**Calculated median optical transition energy and reflectance at 589 nm of crystals with the cubic perovskite structure**

Calculations with HSE06+BSE in VASP provided the median optical transition energy and reflectance at 589 nm of 6 crystals with the cubic perovskite structure, which are presented in the following table. The calculations were performed on structures that had been relaxed with HSE06 beforehand.

```
crystal  median optical transition energy (eV)  reflectance at 589 nm (%)
CaTiO3                                     6.0                       18.5
SrTiO3                                     5.9                       19.0
GeSiO3                                     5.8                       21.4
HfGeO3                                     4.8                       25.2
ZrGeO3                                     4.7                       26.0
TiGeO3                                     4.9                       27.2
```

Crystals with a higher median optical transition energy tend to have a lower reflectance at 589 nm, although the trend is not without exceptions. An exception is TiGeO3. Its median optical transition energy (4.9 eV) is higher than that of HfGeO3 (4.8 eV), yet its reflectance at 589 nm, 27.2 %, is higher than the 25.2 % of HfGeO3. The median optical transition energy ranges from 4.7 eV for ZrGeO3 to 6.0 eV for CaTiO3. Moving down the group for the element that varies gives TiGeO3 4.9 eV, ZrGeO3 4.7 eV, HfGeO3 4.8 eV, a sequence in which the median optical transition energy follows no single direction.